### Calculated lattice parameter a and density of states near the Fermi level of crystals of space group P4/nmm that contain silicon

The table below gives lattice parameter a and density of states near the Fermi level for 6 crystals of space group P4/nmm that contain silicon, calculated with WC using SIESTA.

| crystal | a (Å) | DOS within 0.2 eV of the Fermi level (states/eV per atom) |
|---|---|---|
| NaAlSi | 4.1227 | 0.15 |
| MgAlSi | 3.9824 | 0.34 |
| LaPt2Si2 | 4.2950 | 0.53 |
| YPt2Si2 | 4.1704 | 0.49 |
| ZrCuSiP | 3.5706 | 0.17 |
| NaInSi | 4.4453 | 0.16 |

We see no clear connection between the density of states near the Fermi level and the lattice parameter a of these crystals. Of the crystals listed, NaInSi has the largest lattice parameter a (4.4453 Å) and ZrCuSiP the smallest (3.5706 Å).